### Calculated volume per atom and band gap of crystals that contain silver

The values below are volume per atom and band gap of 9 crystals that contain silver, computed with r2SCAN+D3(BJ)+SOC as implemented in the unnamed code.

\begin{tabular}{lrrr}
\hline
crystal & structure & volume per atom (Å³) & band gap (eV) \\
\hline
Cs2InAgF6 & Fm-3m & 18.33 & 2.680 \\
Cs2InAgCl6 & Fm-3m & 28.52 & 1.557 \\
AgBr & zinc blende & 29.76 & 1.448 \\
AgBr & rock salt & 23.61 & 1.214 \\
Cs2InAgBr6 & Fm-3m & 33.19 & 0.705 \\
AgBr & CsCl type & 22.07 & 0.560 \\
Cs2InAgI6 & Fm-3m & 41.36 & 0.000 \\
Al7Ag & Cmmm & 15.91 & 0.000 \\
InAg6Sn & Pmm2 & 18.65 & 0.000 \\
\hline
\end{tabular}

In this table, band gap and volume per atom show no clear relation.